**Calculated elastic constant C12, elastic constant C44 and shear modulus of crystals of three elements**

Calculations with SevenNet-0, run in SevenNet 0.13.0, supplied the elastic constant C12, elastic constant C44 and shear modulus of the 14 crystals of three elements collected in the table below.

| crystal | structure | C12 (GPa) | C44 (GPa) | shear modulus (GPa) |
|---|---|---|---|---|
| Cu3AgPt | R3m | 135 | 30.4 | 39.2 |
| Al2CdS4 | spinel | 75 | 43.2 | 27.8 |
| MgAl2S4 | spinel | 66 | 47.8 | 32.2 |
| MgSiP2 | I-42d | 62 | 32.9 | 25.4 |
| TlBiF4 | P-42_1m | 27 | 4.2 | 8.0 |
| Al2CuIr | P3m1 | 84 | 40.8 | 34.1 |
| Ga2In3P5 | R3m | 42 | 24.5 | 26.6 |
| Ca6ZrO8 | Fm-3m | 62 | 62.5 | 58.9 |
| NaSbSe2 | R-3m | 27 | 17.3 | 16.9 |
| Ge4Te3Se | Pm-3m | 8 | 19.9 | 36.3 |
| Ca6SnO8 | Fm-3m | 60 | 61.5 | 59.0 |
| HfTa2C3 | P-3m1 | 191 | 176.7 | 131.2 |
| Co2NiCu | P-6m2 | 214 | 51.9 | 65.2 |
| Sc6InN7 | R-3m | 118 | 83.5 | 91.8 |

The shear modulus spans a range from 8.0 GPa for TlBiF4 up to 131.2 GPa for HfTa2C3. As a rule, crystals with a higher elastic constant C44 here also have a higher shear modulus, though the pattern is not without exceptions. Not every crystal follows suit. Although Al2CdS4 exceeds Cu3AgPt in elastic constant C44, with 43.2 GPa against 30.4 GPa, its shear modulus of 27.8 GPa is lower than that of Cu3AgPt, which is 39.2 GPa.